Films with (010) faces and their mean nearest-neighbour distance and surface energy

The table below lists mean nearest-neighbour distance and surface energy for 15 films with (010) faces, all calculated at the MEAM level with LAMMPS.

| crystal | crystal structure | film | mean nearest-neighbour distance (Å) | surface energy (J/m²) |
|---|---|---|---|---|
| TiAl2(010) | Cmmm | 12.2 Å | 2.8396 | 1.93 |
| MgAl5(010) | C2/m | 5.8 Å | 2.8194 | 0.83 |
| VPt2(010) | Immm | 7.6 Å | 2.6708 | 2.70 |
| Cu5Pt(010) | Cmmm | 16.1 Å | 2.5588 | 1.27 |
| NiCu5(010) | C2/m | 15.1 Å | 2.5015 | 1.44 |
| NiCu2(010) | Immm | 9.0 Å | 2.4953 | 1.51 |
| Ni2Pd(010) | Immm | 3.5 Å | 2.4889 | 1.81 |
| Cu2Pt(010) | P2_1/m | 5.4 Å | 2.4868 | 1.77 |
| FeNi(010) | Cmmm | 10.8 Å | 2.4717 | 2.09 |
| Ni3Pd(010) | P2_1/m | 3.6 Å | 2.4706 | 1.85 |
| Fe3Co2Ni(010) | Cmmm | 11.7 Å | 2.4511 | 2.27 |
| Al3Ni(010) | P2_1/m | 4.3 Å | 2.4247 | 1.26 |
| MnFeCo2(010) | Imm2 | 6.0 Å | 2.4105 | 2.05 |
| Fe5Co(010) | Cmmm | 4.0 Å | 2.4089 | 2.31 |
| TiAl2N3(010) | Pmmn | 8.2 Å | 2.0701 | 1.68 |

For surface energy, the range runs from 0.83 J/m² for MgAl5(010) up to 2.70 J/m² for VPt2(010). Across these crystals, surface energy does not follow mean nearest-neighbour distance in any obvious way. Averaged over the 4 crystals that contain iron, the surface energy is 2.18 J/m², compared with 1.64 J/m² for all others.